The band gap, maximum lasting d-shell moment and maximum instantaneous d-shell moment of 6 crystals of four elements are listed below. They were computed with w2dynamics 1.1.5 on the bands of Quantum ESPRESSO 7.5, using PBEsol+DMFT. All structures had first been relaxed with HSE06. DMFT describes the paramagnet at 600 K. The mean atomic mass follows directly from the formula. No calculation is needed for it.

| crystal | band gap (eV) | max. lasting moment of a d shell (μB) | max. instantaneous moment of a d shell (μB) | mean atomic mass (u) |
|---|---|---|---|---|
| Ca2YRuO6 (C2/m) | 1.24 | 2.4 | 2.703 | 37 |
| SrMnWO6 (P312) | 2.36 | 2.9 | 3.143 | 47 |
| Ti4PdPt3Ge4 (P-43m) | 0.85 | 0.1 | 1.581 | 98 |
| Sr2ScRuO6 (Fm-3m) | 1.14 | 2.3 | 2.635 | 42 |
| SrSc2TiO6 (P4/mmm) | 0.68 | 0.0 | 1.188 | 32 |
| TiGeP2O (Cc) | 0.93 | 0.0 | 1.401 | 40 |

The maximum instantaneous d-shell moment and the band gap tend to rise together. Where the maximum instantaneous d-shell moment is larger, the band gap is mostly larger too. Compare Ti4PdPt3Ge4 with TiGeP2O. The maximum instantaneous d-shell moment is larger for Ti4PdPt3Ge4 (1.581 μB) than for TiGeP2O (1.401 μB). Still, the band gap of Ti4PdPt3Ge4 is smaller, at 0.85 eV against 0.93 eV. The band gap ranges from 0.68 eV for SrSc2TiO6 to 2.36 eV for SrMnWO6.